Calculated maximum gap near the Fermi level, maximum shift of a host atom and defect formation energy for point defects in crystals that contain germanium

We calculate the maximum gap near the Fermi level, maximum shift of a host atom and defect formation energy of 7 point defects in crystals that contain germanium with rVV10, running the unnamed code, and collect the results in this table.

| crystal | crystal structure | defect | max. gap near the Fermi level (eV) | max. shift of a host atom (Å) | defect formation energy (eV) |
|---|---|---|---|---|---|
| Ge2SnPbSe4 | Pm | Cu interstitial, cell of 33 atoms | 0.5 | 0.60 | 0.880 |
| Ge4SnTe4S | Cm | Ge vacancy (site 2 of 4), cell of 29 atoms | 0.8 | 0.17 | 1.082 |
| Ge3SnTeSe3 | Pm | Sn vacancy, cell of 31 atoms | 0.4 | 0.31 | 1.517 |
| GeSnTeSe | Pm | Se vacancy (next to 3 Ge), cell of 31 atoms | 0.4 | 0.85 | 2.075 |
| Ge4TeSe2S | Pm | Se vacancy (site 2 of 2), cell of 31 atoms | 0.4 | 0.49 | 2.227 |
| ScGe2SbTe5 | P3m1 | Te vacancy (next to 3 Sc), cell of 35 atoms | 0.6 | 0.26 | 2.981 |
| GeSnO2 | P4/nmm | Sn vacancy, cell of 31 atoms | 1.3 | 0.19 | 3.314 |

The maximum shift of a host atom and the maximum gap near the Fermi level tend to move in opposite directions: a larger maximum shift of a host atom usually comes with a smaller maximum gap near the Fermi level. The tendency does not hold for the Cu interstitial in Ge2SnPbSe4 and the Sn vacancy in Ge3SnTeSe3. Although the Cu interstitial in Ge2SnPbSe4 has a larger maximum shift of a host atom (0.60 Å, against 0.31 Å for the Sn vacancy in Ge3SnTeSe3), its maximum gap near the Fermi level of 0.5 eV is larger than the 0.4 eV of the Sn vacancy in Ge3SnTeSe3. The 4 crystals that contain selenium have a mean maximum gap near the Fermi level of 0.4 eV. The others average 0.9 eV.